# Calculated change in volume per atom and distance to the site's neighbours of point defects in crystals that contain copper

Here are 10 point defects in crystals that contain copper with their change in volume per atom and distance to the site's neighbours. Every value was computed with HSE06, and the runs were done in the unnamed code.

```
crystal,crystal structure,defect,change in volume (%),mean distance to neighbours (Å)
Cu3PSe4,Pmn2_1,16.7% Hg,5.4,2.710
AlCuPt2,P4/mmm,12.5% Si,-0.3,2.681
CuPd,CsCl type,"Au-doped, cell of 32 atoms",0.4,2.627
AlCuSe2,I-42d,25% Ag,3.2,2.612
Cu3AsS4,I-42m,"Br-doped, cell of 32 atoms",2.1,2.610
Cu2ZnSnSe4,I-42m,"Nb-doped, cell of 40 atoms",-0.3,2.481
CuInS2,I-42d,25% Ti,5.3,2.466
CuGe2As3,Cc,"Al-doped, cell of 36 atoms",0.2,2.456
BaScCuSe3,Cmcm,"As-doped, cell of 36 atoms",0.0,2.385
AlCuO2,P6_3/mmc,"Pd-doped, cell of 32 atoms",0.6,1.987
```

We see no clear connection between the change in volume per atom and the distance to the site's neighbours across these crystals.